Computed density, volume per atom and formation energy of selected crystals that contain cobalt

The table below gives the density, volume per atom and formation energy of 11 crystals that contain cobalt, which I calculated with PBEsol in VASP. The mean atomic mass column comes from the formula alone, not from the calculations.

| crystal | structure | density (g/cm³) | mean atomic mass (u) | volume per atom (Å³) | formation energy (eV/atom) |
|---|---|---|---|---|---|
| YCoIr4 | Cmmm | 15.8 | 153 | 16.1 | −0.243 |
| CoAg2 | I4/mmm | 10.4 | 92 | 14.7 | 0.346 |
| TiCo2PtSi4 | Pm | 7.3 | 59 | 13.4 | −0.559 |
| VCoNiSi6 | I4mm | 4.6 | 37 | 13.4 | −0.415 |
| In2CoAg3O6 | C2/m | 7.4 | 59 | 13.2 | −0.990 |
| CoWMo2Si8 | Immm | 7.0 | 55 | 13.0 | −0.424 |
| Co4AgPd3 | R-3m | 10.6 | 83 | 12.9 | 0.210 |
| MnCdCoSi | P4mm | 8.2 | 64 | 12.9 | −0.192 |
| Co4PdPt2Ir | P2/c | 14.9 | 116 | 12.8 | 0.041 |
| Co3Cu3Pt2 | P4mm | 13.0 | 95 | 12.1 | −0.043 |
| Al4CoNi3 | Im-3m | 6.1 | 43 | 11.6 | −0.654 |

Crystals with a higher mean atomic mass mostly have a higher density as well. CoAg2 goes against this. Its mean atomic mass is higher than that of Co4AgPd3 (92 u against 83 u), yet its density is lower (10.4 g/cm³ against 10.6 g/cm³). Of all entries, YCoIr4 shows the highest density (15.8 g/cm³) and VCoNiSi6 the lowest (4.6 g/cm³). Taking only the 4 crystals that contain silicon, the mean density is 6.8 g/cm³, compared with 11.2 g/cm³ for all other entries.